# Computed shear modulus, transverse speed of sound, Poisson's ratio and minimum optical phonon frequency of crystals of space group C2

The table below covers 8 crystals of space group C2. Its columns give the shear modulus, transverse speed of sound, Poisson's ratio and minimum optical phonon frequency. None of these values was measured. They come from PBEsol calculations in the unnamed code.

```
crystal       shear modulus (GPa)  transverse speed of sound (km/s)  Poisson's ratio  min. optical phonon at Γ (cm⁻¹)
Zr2SnO6                         7                              1.56           -0.083                               59
ZnAu2SiSe2S2                   19                              1.67            0.342                               40
Al2Au2SeS3                     19                              1.75            0.336                               32
GaPSe2S2                       15                              2.02            0.223                               54
Al2Cu2TeS3                     32                              2.78            0.321                               69
YTiTa2O8                       64                              2.88            0.337                              111
Cd2Si2AsP3                     38                              2.97            0.291                               58
LaYSi2O7                       45                              3.22            0.341                               67
```

In most cases a higher transverse speed of sound goes with a higher shear modulus. The tendency does not always hold. For GaPSe2S2 the transverse speed of sound is 2.02 km/s, for ZnAu2SiSe2S2 it is 1.67 km/s. The shear modulus of GaPSe2S2 is 15 GPa, which is lower than the 19 GPa of ZnAu2SiSe2S2. The 3 crystals that contain selenium have a mean shear modulus of 18 GPa. For the others the mean is 37 GPa.